UPET calculations at the PET-MAD-S 1.6 level were carried out for 16 crystals of the Cu3Au type, and the resulting Poisson's ratio, elastic constant C12 and lattice parameter a are tabulated below.

| crystal | Poisson's ratio | C12 (GPa) | a (Å) |
|---|---|---|---|
| SrBi3 | 0.4034 | 42.81 | 5.047 |
| Al3Cu | 0.3082 | 64.31 | 3.871 |
| ZrIn3 | 0.4124 | 64.95 | 4.474 |
| ZrCd3 | 0.3640 | 67.86 | 4.383 |
| ThSn3 | 0.3757 | 71.03 | 4.708 |
| Cd3Pd | 0.3718 | 74.19 | 4.209 |
| InCu3 | 0.3228 | 96.93 | 3.811 |
| AlCu3 | 0.2899 | 109.99 | 3.645 |
| Cu3Pt | 0.3141 | 142.25 | 3.685 |
| InPt3 | 0.3402 | 147.02 | 4.015 |
| Pt3Sn | 0.3743 | 157.07 | 4.018 |
| AlPt3 | 0.3129 | 168.05 | 3.897 |
| NbRh3 | 0.2629 | 174.15 | 3.867 |
| AgPt3 | 0.3908 | 175.69 | 3.972 |
| GaPt3 | 0.3570 | 182.21 | 3.909 |
| ZnPt3 | 0.3538 | 183.48 | 3.895 |

- Of all entries, the Poisson's ratio is highest for ZrIn3 (0.4124) and lowest for NbRh3 (0.2629).
- Crystals with a higher Poisson's ratio tend to have a larger lattice parameter a as well.
- Against this trend, the lattice parameter a of AgPt3 (3.972 Å) is smaller than that of ZrCd3 (4.383 Å), even though the Poisson's ratio of AgPt3 (0.3908) is higher than that of ZrCd3 (0.3640).
- A mean Poisson's ratio of 0.3037 is found for the 3 crystals that contain aluminium, compared with 0.3572 for the remainder.
- The Poisson's ratio does not follow a single direction down the group in the series AlPt3 0.3129, GaPt3 0.3570, InPt3 0.3402, where all other elements are kept the same.